**A table of mean nearest-neighbour distance and density for crystals of space group P3m1**

The table lists mean nearest-neighbour distance and density for 10 crystals of space group P3m1, calculated with rVV10 in Quantum ESPRESSO. A note on the mass column. No calculation is needed for it. It comes from the chemical formula alone.

| crystal | mean atomic mass (u) | mean nearest-neighbour distance (Å) | density (g/cm³) |
|---|---|---|---|
| SrSiP2 | 44.4 | 2.397 | 2.71 |
| Al4TeSeS2 | 47.3 | 2.472 | 3.09 |
| Ga4TeSeS2 | 68.7 | 2.481 | 4.49 |
| InAlSb2 | 96.3 | 2.752 | 4.78 |
| In4TeSeS2 | 91.2 | 2.688 | 5.00 |
| ScGeSnSbSe5 | 83.7 | 2.817 | 5.30 |
| Mo2SeS3 | 61.2 | 2.473 | 5.36 |
| GeBi3SbS7 | 87.1 | 2.774 | 5.70 |
| AlGe2SbTe5 | 103.6 | 2.948 | 5.77 |
| Hf2SeS3 | 88.7 | 2.591 | 6.30 |

For AlGe2SbTe5 the mean nearest-neighbour distance is 2.948 Å. No crystal in the table goes above that. For SrSiP2 it is 2.397 Å, and none goes below. There is a trend here. As the mean nearest-neighbour distance goes up, the mean atomic mass tends to go up too. Expect some exceptions. Here is a case that breaks the rule. ScGeSnSbSe5 has a mean nearest-neighbour distance of 2.817 Å, In4TeSeS2 one of 2.688 Å. So the mean nearest-neighbour distance is larger for ScGeSnSbSe5. Its mean atomic mass is 83.7 u, though, and that is lower than 91.2 u for In4TeSeS2. Here is a simple series: Al4TeSeS2 2.472 Å, Ga4TeSeS2 2.481 Å, In4TeSeS2 2.688 Å. Going down the group, the mean nearest-neighbour distance increases every time.